Results for crystals that contain lithium: Debye temperature, Poisson's ratio and volume per atom

Listed below are 12 crystals that contain lithium together with their Debye temperature, Poisson's ratio and volume per atom. These quantities were computed with PET-OMAD-S, and the calculations were run in UPET.

| crystal | structure | elastic Debye temperature (K) | Poisson's ratio | volume per atom (Å³) |
|---|---|---|---|---|
| Li3Bi | P6_3/mmc | 244 | 0.18 | 20.59 |
| Li2NbVO6 | R-3 | 732 | 0.22 | 9.81 |
| Li2NbSbO6 | R-3 | 617 | 0.25 | 10.54 |
| Li2TiWO6 | R3 | 534 | 0.25 | 9.95 |
| LiOsO3 | R3c | 474 | 0.29 | 9.65 |
| Cs3LiF4 | Pm-3m | 201 | 0.29 | 23.83 |
| Ba3Li | Fm-3m | 88 | 0.30 | 47.60 |
| NaLi2Rh3O6 | C2/m | 473 | 0.30 | 9.86 |
| LiAl2Ir | Heusler | 372 | 0.32 | 13.43 |
| Li2HgSnSe3S | Cm | 181 | 0.34 | 24.76 |
| NaSrLiGeS4 | I-4 | 247 | 0.35 | 21.67 |
| LiSc3Pd4 | Im-3m | 264 | 0.37 | 16.47 |

The highest Debye temperature in the table belongs to Li2NbVO6, with 732 K. The lowest Debye temperature is that of Ba3Li, with 88 K. In general, the volume per atom tends to be smaller where the Debye temperature is higher. Li2NbSbO6 and LiOsO3 do not follow the tendency. The Debye temperature is 617 K for Li2NbSbO6 and 474 K for LiOsO3, so higher for Li2NbSbO6, while the volume per atom of Li2NbSbO6 (10.54 Å³) is larger than that of LiOsO3 (9.65 Å³). Among the crystals in the table, 5 contain oxygen. Their mean Debye temperature is 566 K, compared with 228 K for the remainder.